### A table of Poisson's ratio, Debye temperature, band gap and shear modulus for crystals of space group C2/m

Each row is one of 8 crystals of space group C2/m, and the columns give its Poisson's ratio, Debye temperature, band gap and shear modulus as calculated with PBEsol using the unnamed code. Band gaps calculated with PBEsol are usually smaller than measured ones.

```
crystal,Poisson's ratio,elastic Debye temperature (K),band gap (eV),shear modulus (GPa)
Bi4AsIO4,0.25,245.4,0.0,37.4
Y2Hf2O7,0.37,296.3,4.3,30.2
LaY2Cu3O6,0.38,330.9,2.5,32.2
Ce3SnO8,0.35,416.7,1.8,61.3
Sr4MnPdO6,0.26,443.1,0.0,61.9
AlInCu2O4,0.34,449.3,0.9,54.9
Y2Si2O7,0.32,544.6,4.8,59.4
Mo6C5,0.26,569.1,0.0,127.5
```

Mean band gap: 3.9 eV for the 3 crystals that contain yttrium, 0.5 eV for all others. Where the Poisson's ratio is higher, the band gap is usually larger too. One pair that goes against it is LaY2Cu3O6 (Poisson's ratio 0.38, band gap 2.5 eV) and Y2Si2O7 (Poisson's ratio 0.32, band gap 4.8 eV). LaY2Cu3O6 has the higher Poisson's ratio, yet its band gap is smaller.